**Films that contain germanium: minimum direct gap, electron affinity and ionisation energy**

This table summarizes minimum direct gap, electron affinity and ionisation energy of 10 films that contain germanium, as computed at the MS2 level with GPAW. Before the present calculations, each structure was relaxed with PBEsol.

```
crystal        crystal structure                               film  minimum direct gap (eV)  electron affinity (eV)  ionisation energy (eV)
Ge3Cl(111)                     –  10 Å, H-capped, Cl at the surface                      0.7                    5.50                    6.15
Si3Ge(11-20)                 R3m                    3.9 Å, H-capped                      2.6                    2.75                    5.37
SiGe3(11-20)                P3m1                    5.9 Å, H-capped                      2.6                    2.92                    5.28
Si4GeC(11-20)               P3m1                              3.6 Å                      1.0                    4.39                    5.11
SiGe(11-20)                 R-3m                    7.9 Å, H-capped                      1.6                    3.31                    4.89
Ge3H(111)                      –   10 Å, H-capped, H at the surface                      0.8                    3.91                    4.73
Ge3SnTe4(010)                 Cm                             10.6 Å                      0.6                    4.27                    4.66
GeSn(110)            zinc blende                   10.8 Å, H-capped                      0.8                    3.85                    4.61
Si2GeC(11-20)               P3m1                              3.4 Å                      0.1                    4.44                    4.59
GeTe(100)                      –            12 Å, Ge at the surface                      0.5                    3.81                    4.25
```

Crystals with a higher ionisation energy tend to have a larger minimum direct gap as well. This does not hold for Ge3Cl(111) and SiGe(11-20): Ge3Cl(111) has the higher ionisation energy (6.15 eV against 4.89 eV), but its minimum direct gap is smaller (0.7 eV against 1.6 eV). We find the lowest ionisation energy for GeTe(100), 4.25 eV, and the highest for Ge3Cl(111), 6.15 eV.